### A look at formation energy, mean nearest-neighbour distance and density in crystals that contain tungsten

For 17 crystals that contain tungsten, we calculated the formation energy, mean nearest-neighbour distance and density. The calculations used r2SCAN and were carried out in VASP. The mean atomic mass comes from the formula alone, not from the calculations.

```
crystal      structure  mean atomic mass (u)  formation energy (eV/atom)  mean nearest-neighbour distance (Å)  density (g/cm³)
Zr2TaAlW4       P4/mmm                   141                      0.2094                               2.8100            13.40
ReW2              Fmmm                   185                      0.0748                               2.7123            19.69
PdWMoSi3          Amm2                    78                      0.0095                               2.5654             9.24
ZnCdW2Se8           P2                    98                     -0.2456                               2.5007             7.18
CuWSe4             P-1                    94                     -0.1525                               2.4040             7.19
W2MoS9            Cmmm                    63                     -0.0849                               2.3317             3.77
Ta3Nb2WC6        P-62m                    82                     -0.2499                               2.2429            11.99
RbWN2F          P4/mmm                    63                     -0.8918                               2.1861             7.64
Ta2WMo3C3N3       P31m                    76                     -0.4759                               2.1723            12.18
Ta3WN2            Imm2                   126                     -0.7817                               2.1585            16.21
W3Mo5N8             Cm                    71                     -0.4567                               2.1544            11.67
WB            I4_1/amd                    97                     -0.3676                               2.1040            15.59
TiWN              P3m1                    82                     -0.8650                               2.0925            11.20
WGeC2             P3m1                    70                      0.5490                               2.0064             9.28
ReW2O9           P-3m1                    58                     -2.0678                               1.8845             7.08
WPbO4            P2_13                    76                     -2.0522                               1.8801             7.52
Mg6WSO12           R-3                    28                     -2.5069                               1.8575             4.56
```

Crystals with a larger mean nearest-neighbour distance tend to have a higher formation energy as well. Compare Ta3Nb2WC6 with WGeC2. The mean nearest-neighbour distance is 2.2429 Å for Ta3Nb2WC6 and 2.0064 Å for WGeC2. The formation energy is -0.2499 eV/atom for Ta3Nb2WC6 and 0.5490 eV/atom for WGeC2. So Ta3Nb2WC6 has the larger mean nearest-neighbour distance but the lower formation energy. Of all the crystals here, WGeC2 has the highest formation energy, at 0.5490 eV/atom. Mg6WSO12 has the lowest, at -2.5069 eV/atom.